Point defects in crystals that contain nitrogen: maximum shift of a host atom and gap between filled and empty levels

The table below lists the maximum shift of a host atom and gap between filled and empty levels of 9 point defects in crystals that contain nitrogen. All values were calculated with HSE06 in the unnamed plane-wave code.

\begin{tabular}{lrrrr}
\hline
crystal & crystal structure & defect & max. shift of a host atom (Å) & gap between filled and empty levels (eV) \\
\hline
AlGa6P4N3 & R3m & Al-on-Ga antisite (site 2 of 6), cell of 42 atoms & 0.0 & 0.00 \\
SiGe4SnN8 & I-4 & Si-on-Ge antisite, cell of 28 atoms & 0.1 & 3.24 \\
PdN2O6 & – & O vacancy (site 1 of 3), sheet, cell of 35 atoms & 0.1 & 3.68 \\
BaCuN & C2/c & H interstitial, cell of 37 atoms & 0.2 & 0.00 \\
LiH3C3N3ClO3 & R3m & H vacancy, cell of 27 atoms & 0.4 & 2.56 \\
Y2CN2O2 & P6\_3/mmc & C vacancy, cell of 41 atoms & 0.6 & 2.30 \\
SrN6 & Fddd & N vacancy (2-fold site), cell of 55 atoms & 0.6 & 1.36 \\
HC2N3 & Cmc2\_1 & N interstitial, cell of 49 atoms & 0.8 & 2.34 \\
ZnN6 & C2 & N vacancy (site 8 of 8), cell of 41 atoms & 1.2 & 2.45 \\
\hline
\end{tabular}

Knowing the gap between filled and empty levels of a crystal in this table tells you little about its maximum shift of a host atom. The maximum shift of a host atom ranges from 0.0 Å for the Al-on-Ga antisite in AlGa6P4N3 to 1.2 Å for the N vacancy in ZnN6.